## Point defects in crystals that contain iron: outward shift of the neighbours and maximum shift of a host atom

The table collects MEAM results from LAMMPS 22 Jul 2025 for the outward shift of the neighbours and maximum shift of a host atom of 7 point defects in crystals that contain iron.

| crystal | crystal structure | defect | mean outward shift of neighbours (Å) | max. shift of a host atom (Å) |
|---|---|---|---|---|
| Fe3Co2 | I4/mmm | Fe-on-Co antisite, cell of 25 atoms | 0.003 | 0.0 |
| Fe3Pt | Cu3Au type | Pt vacancy, cell of 31 atoms | −0.004 | 0.0 |
| FePt | P4/mmm | Fe-on-Pt antisite, cell of 32 atoms | −0.015 | 0.0 |
| MnFe2Ni5 | C222 | Ni vacancy (site 1 of 4), cell of 31 atoms | −0.016 | 0.1 |
| Fe3Co2Ni | P4/mmm | Ni vacancy, cell of 23 atoms | −0.041 | 0.1 |
| Fe5Co3 | Im-3m | Co vacancy, cell of 31 atoms | −0.055 | 0.1 |
| FeCo | P2_1/m | Fe vacancy, cell of 31 atoms | −0.127 | 0.2 |

The Fe-on-Co antisite in Fe3Co2 has the largest outward shift of the neighbours in the table (0.003 Å), and the Fe vacancy in FeCo has the smallest outward shift of the neighbours (−0.127 Å). In most cases, the crystal with the larger outward shift of the neighbours has the smaller maximum shift of a host atom. For the 4 crystals that contain cobalt, we find a mean outward shift of the neighbours of −0.055 Å. The remaining crystals average −0.012 Å.